## Point defects in crystals that contain tungsten: change in volume per atom and distance to the site's neighbours

Listed below are 10 point defects in crystals that contain tungsten with their change in volume per atom and distance to the site's neighbours. The values were calculated in UPET 0.3.1 at the PET-OMAD-S level.

```
crystal   crystal structure                      defect  change in volume (%)  mean distance to neighbours (Å)
BaWO4                I4_1/a                    12.5% Se                 15.07                           2.3230
W                       bcc                    12.5% La                  7.05                           2.7952
TaWN2                 P-6m2                       25% O                  5.98                           2.4603
W2Si3Ge                Amm2                      25% Bi                  3.40                           2.7582
W2C                   P-31m   P-doped, cell of 27 atoms                  3.14                           2.2978
TiWN2                 P-6m2                       25% C                  1.47                           2.1556
W2MoSi6                Fmmm  Ga-doped, cell of 27 atoms                  0.64                           2.6363
CrW2MoN4              P-3m1                     6.25% O                  0.42                           2.1947
WO3                  P4/nmm                      25% Ti                  0.10                           1.9109
AgW4                 I4/mmm  Au-doped, cell of 25 atoms                 -0.04                           2.9556
```

Of the crystals in the table, Au-doped AgW4 had the largest distance to the site's neighbours, at 2.9556 Å, and WO3 with 25% Ti the smallest, at 1.9109 Å. In this set of crystals, the distance to the site's neighbours gave no clear indication of the change in volume per atom. Although BaWO4 with 12.5% Se and P-doped W2C were almost equal in distance to the site's neighbours (2.3230 Å and 2.2978 Å), their change in volume per atom was not: 15.07 % for BaWO4 with 12.5% Se and 3.14 % for P-doped W2C.